**Computed work function, density of states near the Fermi level and mean nearest-neighbour distance of films with (001) faces that contain silicon**

What follows is a table of 9 films with (001) faces that contain silicon with their work function, density of states near the Fermi level and mean nearest-neighbour distance. None of the values is measured. All were calculated at the PBEsol level using the unnamed plane-wave code.

| crystal | crystal structure | film | work function (eV) | DOS within 0.2 eV of the Fermi level (states/eV per atom) | mean nearest-neighbour distance (Å) |
|---|---|---|---|---|---|
| AlMoSi(001) | – | 8 Å, Al at the surface | 3.4 | 0.7 | 2.5860 |
| HfTa2Si6(001) | C222 | 6.6 Å | 4.2 | 0.9 | 2.5771 |
| TaSi2(001) | I4/mmm | 12.2 Å | 4.2 | 0.3 | 2.5752 |
| TiSiGe(001) | C2/c | 6.5 Å | 4.0 | 1.0 | 2.5675 |
| Nb2VSi6(001) | C222 | 13.0 Å | 3.9 | 0.7 | 2.5187 |
| Pt2SiGe(001) | – | 11 Å, Si at the surface | 4.7 | 0.4 | 2.4139 |
| CoNi2PtSi2Ge2(001) | – | 9 Å, Pt at the surface | 4.7 | 0.5 | 2.3552 |
| Co2PdRuSi4(001) | – | 9 Å, Pd at the surface | 4.6 | 0.6 | 2.3386 |
| NiSi(001) | – | 8 Å, Ni at the surface | 4.5 | 0.4 | 2.2513 |

There is an inverse tendency here: a larger work function usually comes with a smaller mean nearest-neighbour distance. The tendency does not always hold. For HfTa2Si6(001) the work function is 4.2 eV, for Nb2VSi6(001) it is 3.9 eV. The mean nearest-neighbour distance of HfTa2Si6(001) is 2.5771 Å, which is larger than the 2.5187 Å of Nb2VSi6(001).